Crystals that contain oxygen: effective electron masses

The effective electron masses given here for 9 crystals that contain oxygen were calculated, with r2SCAN as the method and GPAW as the code. The mean atomic mass is not a result of the calculations. It follows directly from the formula.

| crystal | mean atomic mass (u) | electron mass (mₑ) |
|---|---|---|
| Na2NiO2 (Immm) | 27 | 1.32 |
| Cs2AgAuO2 (C2/m) | 100 | 0.94 |
| ScGe3H3O6 (R3m) | 28 | 0.87 |
| Ba3AlPO7 (P6_3mc) | 48 | 0.57 |
| ZrTiGe2O6 (Pmm2) | 38 | 0.44 |
| Mg2ZnO3 (P3m1) | 27 | 0.33 |
| HfTiGe2O6 (Fm-3m) | 47 | 0.29 |
| In2Ge2O7 (Fd-3m) | 44 | 0.22 |
| In2O3 (P3_121) | 56 | 0.14 |

The effective electron mass ranges from 0.14 mₑ for In2O3 to 1.32 mₑ for Na2NiO2. Sorting by the effective electron mass does not put the mean atomic mass in any recognisable order here.